The following values are calculated, not measured: band gaps for 12 crystals of space group P3m1, obtained with PW91 in Elk. These values refer to structures relaxed beforehand with PBEsol. The mean atomic mass is not a result of the calculations. It follows directly from the formula.

\begin{tabular}{lrr}
\hline
crystal & mean atomic mass (u) & band gap (eV) \\
\hline
Ga2SbAs & 84 & 0.00 \\
B2SbAs & 55 & 0.60 \\
Al3SbAsP & 51 & 0.55 \\
LaAlO3 & 43 & 2.45 \\
Hf2TiCN2 & 74 & 0.00 \\
In3SbAsP & 95 & 0.00 \\
Nb2WCN2 & 68 & 0.00 \\
Li2CuHgSb2 & 87 & 0.00 \\
Al2SbAs & 63 & 0.33 \\
Al3As2P & 44 & 1.40 \\
AlBP2 & 25 & 0.40 \\
LaYO3 & 55 & 4.09 \\
\hline
\end{tabular}

On the whole, the band gap runs against the mean atomic mass: where the mean atomic mass is higher, the band gap is usually smaller. This does not hold for LaYO3 and AlBP2. Although the mean atomic mass of LaYO3 is higher (55 u compared with 25 u), its band gap is larger (4.09 eV compared with 0.40 eV). Averaged over the 6 crystals that contain antimony, the band gap is 0.25 eV. For the rest of the table the mean is 1.39 eV. Along B2SbAs 0.60 eV, Al2SbAs 0.33 eV, Ga2SbAs 0.00 eV, where a single element moves down its group, each step gives a smaller band gap. One should expect PW91 band gaps to come out smaller than measured band gaps.